Formation energy, mean nearest-neighbour distance and density of crystals that contain copper

The table below lists the formation energy, mean nearest-neighbour distance and density of 12 crystals that contain copper, all calculated with SevenNet-0 in SevenNet.

```
crystal,formation energy (eV/atom),mean nearest-neighbour distance (Å),density (g/cm³)
MnCuTe2 (R-3m),-0.062,2.775,7.117
CaCu2Sn2 (Cmcm),-0.311,2.714,6.162
CaCuSe2 (P4/mmm),-0.869,2.604,4.681
CuRu (P4/mmm),0.292,2.589,10.363
Al4CuIr (I422),-0.516,2.582,6.557
Cu5Ir (C2/m),0.055,2.536,11.401
Al8CuIr2Ru (Cmmm),-0.569,2.531,6.217
Co2CuRu (Cm),0.184,2.507,9.822
Ba2CuS3 (P-6),-1.227,2.480,3.381
Fe2Co3Cu3 (P-4m2),0.105,2.449,8.751
ZnCuPb2O6 (R3),-0.878,2.084,8.424
NaGaInCuO4 (P3m1),-1.339,2.021,5.140
```

At the top stands Cu5Ir, whose density of 11.401 g/cm³ is the highest in the table. At the other end lies Ba2CuS3, at 3.381 g/cm³. In most rows, formation energy and density move together: a higher formation energy usually comes with a higher density.

One pair that goes against it is CaCu2Sn2 and ZnCuPb2O6. Although CaCu2Sn2 has the higher formation energy, -0.311 eV/atom compared with -0.878 eV/atom, its density of 6.162 g/cm³ is lower than the 8.424 g/cm³ of ZnCuPb2O6. Co2CuRu and Cu5Ir likewise do not follow the rule. The formation energy of Co2CuRu is 0.184 eV/atom and thus higher than that of Cu5Ir at 0.055 eV/atom, whereas the density of Co2CuRu, 9.822 g/cm³, is lower than that of Cu5Ir, 11.401 g/cm³.